Calculated density and volume per atom are given for 6 crystals of two elements. The calculations were done with SCAN0 in VASP. The column of mean atomic mass comes from the formula, not from the calculations.

| crystal | structure | density (g/cm³) | mean atomic mass (u) | volume per atom (Å³) |
|---|---|---|---|---|
| SiSn | zinc blende | 4.585 | 73.4 | 26.584 |
| GaN | P4_2/mnm | 5.944 | 41.9 | 11.696 |
| MgS | NiAs type | 2.696 | 28.2 | 17.361 |
| MgS | P6_3mc | 2.101 | 28.2 | 22.271 |
| BP | zinc blende | 3.034 | 20.9 | 11.435 |
| AlN | P4_2/mnm | 3.207 | 20.5 | 10.611 |

At the top of the range in volume per atom stands SiSn, with 26.584 Å³. At the bottom stands AlN, with 10.611 Å³. On the whole, the volume per atom is larger in crystals whose mean atomic mass is higher. The trend is not without exceptions. One exception is GaN compared with MgS (P6_3mc): GaN has the higher mean atomic mass of the two (41.9 u against 28.2 u), yet its volume per atom is smaller (11.696 Å³ against 22.271 Å³).